**Table of mean nearest-neighbour distance and longitudinal speed of sound for crystals that contain aluminium**

Values of mean nearest-neighbour distance and longitudinal speed of sound for 10 crystals that contain aluminium. They were calculated in MACE with MACE-MPA-0.

```
crystal       structure  mean nearest-neighbour distance (Å)  longitudinal speed of sound (km/s)
Al2GaInN4          P2/m                               2.1086                                8.08
Sc2AlGaN4        P4/mmm                               2.1573                                8.71
Hf2NbAl3C6           C2                               2.2012                                6.67
YAlN2              R-3m                               2.2094                                7.69
Al2CuRh2           P3m1                               2.4836                                5.22
Al3GaSbAs3         Pmm2                               2.5065                                5.07
Al5CoAg              Cm                               2.5447                                5.28
Al3InSb2As2        Amm2                               2.5741                                4.46
ScZrAl6           Fm-3m                               2.9004                                7.10
La3Al        Cu3Au type                               3.5229                                3.38
```

The mean nearest-neighbour distance of La3Al is 3.5229 Å, the largest here. The mean nearest-neighbour distance of Al2GaInN4 is 2.1086 Å, the smallest here. A higher longitudinal speed of sound mostly goes with a smaller mean nearest-neighbour distance in this table. Compare ScZrAl6 with Al2CuRh2. ScZrAl6 has the higher longitudinal speed of sound (7.10 km/s against 5.22 km/s), but its mean nearest-neighbour distance is larger (2.9004 Å against 2.4836 Å).